Results for films with (11-20) faces: density of states near the Fermi level and work function

We calculated density of states near the Fermi level and work function for 9 films with (11-20) faces. All values come from HSE06 calculations carried out in the unnamed plane-wave code. The calculations start from structures that had previously been relaxed with r2SCAN.

| crystal | crystal structure | film | DOS within 0.2 eV of the Fermi level (states/eV per atom) | work function (eV) |
|---|---|---|---|---|
| Ti6NO2(11-20) | P-31m | 5.1 Å | 0.719 | 3.365 |
| Zr2S(11-20) | CdI2 type | 7.0 Å | 0.571 | 3.285 |
| BaPdAs(11-20) | P-6m2 | 10.8 Å | 0.549 | 3.370 |
| Al6Cu3Ir(11-20) | P3m1 | 4.1 Å | 0.378 | 4.657 |
| AgPtBi2(11-20) | P-3m1 | 8.9 Å | 0.358 | 4.375 |
| Zr3NbC2N2(11-20) | R-3m | 6.4 Å | 0.357 | 3.184 |
| AgSnBi(11-20) | R-3m | 9.0 Å | 0.349 | 4.452 |
| YNbN2(11-20) | P6_3/mmc | 4.7 Å | 0.280 | 3.137 |
| V2Ru3Ge2(11-20) | R3m | 6.2 Å | 0.246 | 4.521 |

Among these crystals, Al6Cu3Ir(11-20) has the largest work function, 4.657 eV, and YNbN2(11-20) has the smallest, 3.137 eV. The density of states near the Fermi level and the work function vary largely independently of one another across the table.